**Computed values for crystals that contain boron: formation energy, mean nearest-neighbour distance, density of states near the Fermi level and density**

What follows is a table of 10 crystals that contain boron. The formation energy, mean nearest-neighbour distance, density of states near the Fermi level and density given for each were calculated in VASP with PBEsol.

```
crystal           formation energy (eV/atom)  mean nearest-neighbour distance (Å)  DOS within 0.2 eV of the Fermi level (states/eV per atom)  density (g/cm³)
FeCoNi2B4 (Pm)                       −0.4102                                 1.94                                                        0.4              7.4
AlB4As2P3 (R3m)                      −0.1486                                 2.03                                                        0.1              3.7
Ga2W2BC (Amm2)                        0.2855                                 2.27                                                        0.4             11.7
MnCo2NiB2 (Cm)                       −0.3181                                 2.09                                                        1.0              8.2
GdPd3B (Pm-3m)                       −0.6072                                 2.31                                                        0.7             10.4
NiB (Cmcm)                           −0.3029                                 1.94                                                        0.3              7.4
In4BSb2P3 (R3m)                       0.2166                                 2.49                                                        0.2              5.2
MoB (Cmcm)                           −0.5530                                 2.07                                                        0.4              8.7
InB2P3 (Imm2)                        −0.1149                                 2.07                                                        0.1              4.2
AgSiB (P6_3/mmc)                      0.3875                                 2.26                                                        0.1              5.9
```

The highest density in the table belongs to Ga2W2BC (11.7 g/cm³), the lowest to AlB4As2P3 (3.7 g/cm³). A higher density mostly goes together with a higher density of states near the Fermi level in this table, although some crystals depart from this. One departure from the rule is found in Ga2W2BC, whose density of 11.7 g/cm³ is higher than the 8.2 g/cm³ of MnCo2NiB2, while its density of states near the Fermi level of 0.4 states/eV per atom is lower than the 1.0 states/eV per atom of MnCo2NiB2. Among the 3 crystals that contain phosphorus, the mean density is 4.4 g/cm³. The remaining crystals have a mean of 8.5 g/cm³.